# Point defects in crystals that contain aluminium: calculated defect formation energy and maximum shift of a host atom

Listed below are the calculated defect formation energy and maximum shift of a host atom of 17 point defects in crystals that contain aluminium. All values come from PET-OMat-S+D3(BJ) calculations carried out in UPET 0.3.1.

| crystal | crystal structure | defect | defect formation energy (eV) | max. shift of a host atom (Å) |
|---|---|---|---|---|
| GaAlN2 | Pmc2_1 | H interstitial, cell of 33 atoms | 2.698 | 0.054 |
| ScAlCu2O4 | P2/m | Cu vacancy (site 2 of 2), cell of 31 atoms | 0.791 | 0.128 |
| AlInSbAs | R3m | Al-on-In antisite, cell of 28 atoms | -0.237 | 0.156 |
| AlGa3P4 | P-43m | Al-on-P antisite, cell of 32 atoms | 3.410 | 0.173 |
| Al2InB5N8 | I-4m2 | In-on-Al antisite, cell of 32 atoms | 4.932 | 0.174 |
| Al4GaP5 | Imm2 | Ga interstitial, cell of 31 atoms | 2.995 | 0.185 |
| AlIn7N8 | P-42m | H interstitial, cell of 33 atoms | 0.541 | 0.200 |
| Al2GaInN4 | Pm | Al-on-In antisite, cell of 32 atoms | -3.251 | 0.216 |
| AlGa3AsP3 | R3m | As vacancy, cell of 31 atoms | 3.348 | 0.228 |
| AlIn3S6 | R3 | H interstitial, cell of 31 atoms | 0.562 | 0.250 |
| Al2O3 | R3m | Al vacancy (6-fold site), cell of 34 atoms | 11.489 | 0.253 |
| AlGa2InO6 | R3 | H interstitial, cell of 41 atoms | 0.965 | 0.314 |
| ZnAl4CdO8 | F-43m | Cd-on-Al antisite, cell of 28 atoms | 7.230 | 0.327 |
| AlBPN | P-6m2 | P vacancy, cell of 47 atoms | 5.289 | 0.340 |
| Al2GaInSb4 | Pm | Sb-on-Ga antisite, cell of 32 atoms | 1.422 | 0.347 |
| Al2In3SbAs4 | R3m | As vacancy (site 2 of 4), cell of 29 atoms | 1.961 | 0.450 |
| AlGaPN | Pmn2_1 | N interstitial, cell of 33 atoms | 0.623 | 0.691 |

No clear connection between the defect formation energy and the maximum shift of a host atom can be seen among these crystals. The maximum shift of a host atom ranges from 0.054 Å for the H interstitial in GaAlN2 to 0.691 Å for the N interstitial in AlGaPN.

The defect energies are for neutral defects, with atoms exchanged with the pure elements.